So we have 7 films that contain oxygen. For each, the table shows the electron affinity and band gap, calculated with WC. The code was GPAW. The geometries here were relaxed with r2SCAN first. These calculations used them as they were.

```
crystal      crystal structure    film  electron affinity (eV)  band gap (eV)
SiGeO4(100)               Cmmm   9.2 Å                     5.2           2.52
ZrTiO4(001)               P2_1  15.3 Å                     1.4           2.53
RbO(100)                  Immm  10.4 Å                     1.0           1.03
MgGeO3(001)               Pnma   7.4 Å                     4.8           1.87
TiO2(10-11)             P3_121   3.9 Å                     4.8           2.71
TiWO5(100)              Pmn2_1   5.7 Å                     5.5           1.51
CaWO4(101)              I4_1/a   4.7 Å                     2.4           4.80
```

Sort by the electron affinity and look at the band gap. It jumps around. No clear relation. Which crystal has the largest band gap? That's CaWO4(101), at 4.80 eV. The smallest belongs to RbO(100), at 1.03 eV.